# Computed effective hole mass and band gap across crystals that contain cadmium

For 12 crystals that contain cadmium we calculated the effective hole mass and band gap with mBJ in VASP, and the results are in the table below. All geometries were relaxed with PBEsol beforehand. The mean atomic mass is simply derived from the formula, so it does not depend on the calculations.

```json
[
  {"crystal": "MgZnCd2O4", "structure": "P-4m2", "mean atomic mass (u)": 47, "hole mass (mₑ)": 1.12, "band gap (eV)": 2.1},
  {"crystal": "ZnCd3Te2Se2", "structure": "Pm", "mean atomic mass (u)": 102, "hole mass (mₑ)": 0.39, "band gap (eV)": 1.7},
  {"crystal": "Mg2ZnCdO4", "structure": "R-3m", "mean atomic mass (u)": 36, "hole mass (mₑ)": 1.59, "band gap (eV)": 3.4},
  {"crystal": "Zn3CdS4", "structure": "P3m1", "mean atomic mass (u)": 55, "hole mass (mₑ)": 0.85, "band gap (eV)": 2.9},
  {"crystal": "MgCdO2", "structure": "P-4m2", "mean atomic mass (u)": 42, "hole mass (mₑ)": 1.31, "band gap (eV)": 2.8},
  {"crystal": "MgZnCd2S4", "structure": "P3m1", "mean atomic mass (u)": 55, "hole mass (mₑ)": 0.80, "band gap (eV)": 2.9},
  {"crystal": "MgCdHgS3", "structure": "P3m1", "mean atomic mass (u)": 72, "hole mass (mₑ)": 0.59, "band gap (eV)": 1.9},
  {"crystal": "MgCd2C3N6", "structure": "C2/m", "mean atomic mass (u)": 31, "hole mass (mₑ)": 1.02, "band gap (eV)": 4.1},
  {"crystal": "Zn3CdO4", "structure": "P-43m", "mean atomic mass (u)": 47, "hole mass (mₑ)": 0.90, "band gap (eV)": 2.1},
  {"crystal": "CdPbSeS", "structure": "P3m1", "mean atomic mass (u)": 108, "hole mass (mₑ)": 0.79, "band gap (eV)": 1.9},
  {"crystal": "CdSiH2O4", "structure": "Pm", "mean atomic mass (u)": 26, "hole mass (mₑ)": 1.55, "band gap (eV)": 4.3},
  {"crystal": "Mg2CdC3N6", "structure": "C2/m", "mean atomic mass (u)": 23, "hole mass (mₑ)": 1.20, "band gap (eV)": 4.3}
]
```

There is a rough trend that the effective hole mass is smaller where the mean atomic mass is higher. Mg2ZnCdO4 and Mg2CdC3N6 do not follow this. The mean atomic mass of Mg2ZnCdO4 is higher (36 u versus 23 u), but its effective hole mass of 1.59 mₑ is larger than the 1.20 mₑ of Mg2CdC3N6. In terms of effective hole mass, ZnCd3Te2Se2 sits at the low end with 0.39 mₑ and Mg2ZnCdO4 at the high end with 1.59 mₑ. Whether all of these crystals can be made is not something these calculations show, and a few of them exist only on paper.